Computed band gap, longitudinal speed of sound and volume per atom of crystals of space group Pmc2_1

Given below: band gap, longitudinal speed of sound and volume per atom of 20 crystals of space group Pmc2_1. All values were calculated with PBEsol, using the unnamed plane-wave code. Measured band gaps are usually larger than those calculated with PBEsol.

```
crystal    band gap (eV)  longitudinal speed of sound (km/s)  volume per atom (Å³)
VCo2WSi2            0.00                                 6.8                11.972
Al4RuOs             0.00                                 6.1                13.868
PdPtSiGe            0.00                                 4.8                15.358
PdPtSi2             0.00                                 5.3                14.715
GaInAsN             0.00                                 5.0                18.547
NiIrGe2             0.00                                 4.9                14.283
PdIrGe2             0.00                                 4.8                15.596
NiIrSi2             0.00                                 5.6                12.984
CoPtSi2             0.00                                 5.9                13.051
WMoN2               0.00                                 7.3                 9.895
NiPdSiGe            0.00                                 5.7                13.796
HfMoO5              0.56                                 2.9                17.415
HfWO5               0.77                                 2.5                17.097
AlCdNO              0.78                                 6.3                12.705
SrTaNO2             1.12                                 6.1                13.076
HfTiPb2N4           1.93                                 3.8                16.658
HfTiO4              2.78                                 4.2                18.299
ZrTiO4              2.80                                 4.9                18.403
ZnBeS2              3.12                                 6.5                16.555
Ba2Cl3F             4.92                                 3.4                25.275
```

Range of the longitudinal speed of sound: from 2.5 km/s for HfWO5 to 7.3 km/s for WMoN2. In most cases, the crystal with the higher longitudinal speed of sound has the smaller volume per atom.

Counterexample: ZnBeS2 and NiIrSi2. Longitudinal speed of sound: 6.5 km/s and 5.6 km/s. Volume per atom: 16.555 Å³ and 12.984 Å³. So ZnBeS2 has the higher longitudinal speed of sound and yet the larger volume per atom. The tendency fails for GaInAsN and HfTiPb2N4 too: with 5.0 km/s against 3.8 km/s, GaInAsN has the higher longitudinal speed of sound, but with 18.547 Å³ against 16.658 Å³, its volume per atom is larger than that of HfTiPb2N4.